## Formation energy, band gap, volume per atom and density across crystals that contain gallium

Each row is one of 7 crystals that contain gallium, with its formation energy, band gap, volume per atom and density as calculated with r2SCAN+rVV10 in VASP 6.6.1.

```
crystal,formation energy (eV/atom),band gap (eV),volume per atom (Å³),density (g/cm³)
Ga4GeTe7 (P-3m1),-0.19,0.000,27.26,6.32
GaBSb2 (Aem2),0.48,0.000,21.35,6.30
Ga2Ge2O5 (P-3m1),-1.31,0.666,11.53,5.83
ScGaTeSe2 (R3m),-1.08,0.445,25.06,5.30
Al3GaSbN3 (P3m1),-1.09,0.000,14.44,4.52
GaB2N3 (C2/m),-0.82,2.648,10.43,3.54
GaB5N6 (P-62m),-1.11,4.007,9.52,3.02
```

- As a rough rule in this table, a higher density goes along with a larger volume per atom, with some exceptions.
- Take GaBSb2 and ScGaTeSe2, though. The density of GaBSb2 is higher, 6.30 g/cm³ to 5.30 g/cm³, but its volume per atom, at 21.35 Å³, is smaller than the 25.06 Å³ of ScGaTeSe2.
- Here the relation is simple. Density equals mean atomic mass over volume per atom, and with u and Å³ the factor 1.6605 converts the result to g/cm³.
- Nothing in the table has a volume per atom above that of Ga4GeTe7, 27.26 Å³, or below that of GaB5N6, 9.52 Å³.
- The 3 crystals that contain nitrogen have a mean volume per atom of 11.46 Å³, and the rest a mean of 21.30 Å³.